Crystals that contain hafnium: effective electron mass and band gap

We calculated the effective electron mass and band gap of 9 crystals that contain hafnium. The method was rev-vdW-DF2, and the program was VASP 6.6.1. All calculations start from structures that r2SCAN had already relaxed. The mean atomic mass is not a calculated result. It follows directly from the chemical formula.

```
crystal	structure	electron mass (mₑ)	band gap (eV)	mean atomic mass (u)
Zr3HfSe8	P1	0.865	0.62	90.33
ZrHf3Se8	P1	0.636	0.67	104.87
HfSe2	Pca2_1	0.671	0.77	112.14
BaHf2SnO6	P4/mmm	0.651	2.85	70.90
BaHf2PbO6	P4/mmm	0.669	3.47	79.75
BaCaHf2O6	P4/mmm	0.492	3.65	63.04
BaSrHf2O6	P4/mmm	0.480	3.68	67.79
SrCaHf2O6	P4/mmm	0.490	3.74	58.07
HfO2	Pca2_1	1.824	4.38	70.16
```

- Of all crystals listed, HfO2 has the largest band gap (4.38 eV). Zr3HfSe8 has the smallest band gap (0.62 eV).
- The band gap generally decreases with increasing mean atomic mass. This holds for most, though not necessarily all, of the crystals.
- Compare HfSe2 with Zr3HfSe8. The mean atomic mass is 112.14 u for HfSe2 and 90.33 u for Zr3HfSe8. The band gap, however, is 0.77 eV for HfSe2 and 0.62 eV for Zr3HfSe8, so that of HfSe2 is larger.
- Of the crystals listed, 3 contain selenium. These have a mean band gap of 0.69 eV, compared with 3.63 eV for the remainder.